The table lists the maximum shift of a host atom, outward shift of the neighbours and gap between filled and empty levels of 12 point defects in crystals that contain germanium. We calculate all values with r2SCAN in VASP 6.6.1.

| crystal | crystal structure | defect | max. shift of a host atom (Å) | mean outward shift of neighbours (Å) | gap between filled and empty levels (eV) |
|---|---|---|---|---|---|
| Si2GeN4 | Pm | N vacancy (site 5 of 8), cell of 27 atoms | 0.05 | 0.0 | 0.00 |
| Sc6ZnGeN8 | P-42m | Zn-on-Sc antisite (site 3 of 3), cell of 32 atoms | 0.05 | 0.0 | 0.00 |
| Ge7Te6Se | R3 | Ge vacancy (site 3 of 3), cell of 27 atoms | 0.29 | 0.0 | 0.00 |
| Ge | P6_3/mmc | Ge vacancy (site 1 of 2), cell of 31 atoms | 0.35 | -0.2 | 0.00 |
| SiGe3 | C2/m | Ge vacancy (next to 2 Ge and 2 Si), cell of 31 atoms | 0.35 | -0.2 | 0.00 |
| Si10GeSn | Cm | Si vacancy (site 1 of 10), cell of 35 atoms | 0.43 | -0.2 | 0.00 |
| Si2Ge | Imm2 | Ge vacancy, cell of 29 atoms | 0.48 | -0.3 | 0.00 |
| CdGeAs2 | I-42d | Cd vacancy, cell of 31 atoms | 0.31 | -0.3 | 0.00 |
| Si5GeSn2 | P-42m | Sn-on-Ge antisite, cell of 32 atoms | 0.14 | 0.1 | 0.58 |
| GeC7 | P-43m | C-on-Ge antisite, cell of 64 atoms | 0.23 | -0.2 | 2.71 |
| Ge2SiN4 | P2_1/m | Si-on-Ge antisite (site 2 of 2), cell of 28 atoms | 0.09 | -0.1 | 3.47 |
| SiGeSn2O8 | C2 | Ge-on-Sn antisite, cell of 24 atoms | 0.22 | -0.2 | 3.50 |

For the 3 entries that contain nitrogen, the average maximum shift of a host atom comes to 0.06 Å, while the remaining entries average 0.31 Å. A larger outward shift of the neighbours mostly goes with a smaller maximum shift of a host atom in this set. One exception is the Si vacancy in Si10GeSn: its outward shift of the neighbours is larger than that of the Cd vacancy in CdGeAs2 (-0.2 Å against -0.3 Å), yet its maximum shift of a host atom is larger (0.43 Å against 0.31 Å).